Minimum direct gaps in a set of crystals of space group Pmm2 that contain oxygen

For 8 crystals of space group Pmm2 that contain oxygen, the minimum direct gaps were calculated with revTPSS using VASP 6.6.1, and the results are given below. The crystal structures had been relaxed with PBE before these calculations. The mean atomic mass was not calculated with the method above. It follows from the chemical formula.

| crystal | minimum direct gap (eV) | mean atomic mass (u) |
|---|---|---|
| ZrHf2GeO8 | 1.120 | 54.07 |
| Ca2TiSnO6 | 3.363 | 34.27 |
| TiSnPb2O6 | 2.007 | 67.70 |
| BaMgTi2O6 | 3.126 | 35.34 |
| Sr2ZrSnO6 | 2.915 | 48.12 |
| Ta2O5 | 2.687 | 63.13 |
| Zr3HfO8 | 4.334 | 48.35 |
| ZrHf2SiO8 | 1.805 | 50.36 |

Zr3HfO8 has the largest minimum direct gap in the table, 4.334 eV, and ZrHf2GeO8 has the smallest, 1.120 eV. Crystals with a higher mean atomic mass mostly have a smaller minimum direct gap. TiSnPb2O6 goes against this tendency: its mean atomic mass is higher than that of ZrHf2GeO8 (67.70 u against 54.07 u), yet its minimum direct gap is larger (2.007 eV against 1.120 eV). Sr2ZrSnO6 and Zr3HfO8 have nearly the same mean atomic mass (48.12 u and 48.35 u) but clearly different minimum direct gaps (2.915 eV and 4.334 eV).